The table holds calculated band gaps for 15 crystals that contain barium. The method was rSCAN, and the program was Quantum ESPRESSO. The atomic positions and cells had already been relaxed with r2SCAN. The mean atomic mass does not come from the calculations. It is found from the formula alone.

\begin{tabular}{lrr}
\hline
crystal & mean atomic mass (u) & band gap (eV) \\
\hline
BaLi2O2 (I4\_1/amd) & 36.64 & 3.28 \\
Ba3NaN (P6\_3/mmc) & 89.80 & 0.00 \\
BaTiO3 (R3m) & 46.64 & 2.96 \\
BaSrO4 (P4/mmm) & 48.16 & 3.01 \\
BaSr3S6 (Imm2) & 59.26 & 1.50 \\
BaZrN2 (P4/nmm) & 64.14 & 1.46 \\
BaAg2O2 (I4\_1/amd) & 77.01 & 2.10 \\
BaSi2 (CdI2 type) & 64.50 & 0.00 \\
BaTiO3 (Amm2) & 46.64 & 2.76 \\
BaSrZr2O6 (Cmcm) & 50.34 & 3.98 \\
Ba3SrS6 (Imm2) & 69.20 & 1.62 \\
BaAu5 (P6/mmm) & 187.03 & 0.00 \\
BaSrZrHfO6 (C2/c) & 59.07 & 4.03 \\
BaCa3Zr4O12 (P-42m) & 40.72 & 4.33 \\
BaSrZr2O6 (P4/mmm) & 50.34 & 3.83 \\
\hline
\end{tabular}

Compare BaSr3S6 with BaSrZrHfO6. The mean atomic mass is almost equal, 59.26 u and 59.07 u. But the band gap is 1.50 eV for BaSr3S6 and 4.03 eV for BaSrZrHfO6. Crystals with a higher mean atomic mass mostly have a smaller band gap. The trend fails for BaSrZrHfO6 and BaTiO3 (R3m). Their mean atomic mass values are 59.07 u and 46.64 u. Their band gap values are 4.03 eV and 2.96 eV. The band gap of BaSrZrHfO6 is larger, although its mean atomic mass is higher. Now group the crystals. Those that contain oxygen number 9. Their band gap averages 3.36 eV, against 0.76 eV for the others.